Using TPSS in Quantum ESPRESSO 7.5, we calculated the minimum direct gaps of 6 crystals that contain bromine, and the results are collected in the table below. Each structure had first been relaxed with PBE+D3(BJ), a separate method from that used for the calculations themselves. Unlike the other columns, the mean atomic mass was not calculated but simply read off the chemical formula.

```
crystal,mean atomic mass (u),minimum direct gap (eV)
ZrBr4 (P2/c),82.17,2.9
BeIBr (Ima2),71.94,4.8
CaBr2 (CdI2 type),66.63,5.0
CaBr2 (Pnnm),66.63,4.8
CaBr2 (rutile),66.63,4.7
BeBrCl (Ima2),41.46,6.2
```

- No crystal in the table has a minimum direct gap above that of BeBrCl, which comes to 6.2 eV, and none falls below that of ZrBr4, at 2.9 eV.
- On the whole, crystals with a higher mean atomic mass have a smaller minimum direct gap, though the rule is not strict.
- One pair that breaks the pattern is BeIBr and CaBr2 (rutile). Although BeIBr has a higher mean atomic mass (71.94 u, compared with 66.63 u for CaBr2 (rutile)), its minimum direct gap is larger (4.8 eV, compared with 4.7 eV).